Outward shift of the neighbours, maximum shift of a host atom and maximum gap near the Fermi level of point defects in crystals that contain niobium from calculation

For 7 point defects in crystals that contain niobium I calculated the outward shift of the neighbours, maximum shift of a host atom and maximum gap near the Fermi level with PBEsol, running the calculations in GPAW. The results are in the table that follows.

```
crystal    crystal structure                                                      defect  mean outward shift of neighbours (Å)  max. shift of a host atom (Å)  max. gap near the Fermi level (eV)
RbNbSe3                 Amm2                                Nb vacancy, cell of 29 atoms                                 -0.35                            1.9                                0.38
NbCu3S4                P-43m                                Nb vacancy, cell of 31 atoms                                 -0.13                            0.2                                1.09
TaNb2VO10                P-4                          V-on-Nb antisite, cell of 28 atoms                                 -0.09                            0.2                                1.57
NbFeSb          half-Heusler                         Sb-on-Fe antisite, cell of 24 atoms                                  0.19                            0.2                                0.43
TaNbO5                Pmc2_1                         Ta-on-Nb antisite, cell of 28 atoms                                  0.01                            0.0                                2.81
NbAlO4                 I-4m2                         Nb-on-Al antisite, cell of 30 atoms                                  0.03                            0.1                                2.36
HfNbS4                     –  S vacancy (next to 2 Hf and 1 Nb), sheet, cell of 35 atoms                                  0.39                            0.5                                0.42
```

As a tendency, the maximum shift of a host atom falls as the maximum gap near the Fermi level rises in this table. I find the largest maximum shift of a host atom for the Nb vacancy in RbNbSe3, 1.9 Å, and the smallest for the Ta-on-Nb antisite in TaNbO5, 0.0 Å.